Comparing electron affinity and mean nearest-neighbour distance across films with (001) faces

We use CP2K with PBEsol to calculate the electron affinity and mean nearest-neighbour distance of 16 films with (001) faces. The table shows the results.

```
crystal        crystal structure                     film  electron affinity (eV)  mean nearest-neighbour distance (Å)
NaF(001)               rock salt                    4.7 Å                     1.1                                 2.32
Ba2SnO4(001)                   –  13 Å, Ba at the surface                     1.3                                 2.27
LiScO2(001)             P4_12_12                    6.6 Å                     1.6                                 1.91
MgF2(001)                 rutile                    7.6 Å                     1.8                                 1.94
PbF2(001)                      –   8 Å, Pb at the surface                     2.1                                 2.41
LuScO3(001)                 C2/m                   11.7 Å                     2.2                                 2.10
HfO2(001)               I4_1/amd                   10.5 Å                     2.4                                 2.04
BaSnPbO4(001)                  –  13 Å, Pb at the surface                     2.5                                 2.26
PbTe(001)              rock salt                   13.1 Å                     3.4                                 3.09
PbS(001)               rock salt                    9.0 Å                     3.6                                 2.91
TaAlO4(001)                 P2/c                    4.9 Å                     4.0                                 1.83
RuTe2(001)                  Pa-3                    9.6 Å                     4.5                                 2.60
TiO2(001)               I4_1/amd                    9.6 Å                     4.9                                 1.93
Sn3Se2O4(001)                  –   8 Å, Se at the surface                     5.3                                 2.19
GeO2(001)                 rutile                    4.3 Å                     6.6                                 1.81
SnO2(001)                   Pa-3                    7.8 Å                     6.8                                 2.05
```

Sorting the crystals by electron affinity does not bring the mean nearest-neighbour distance into any clear order.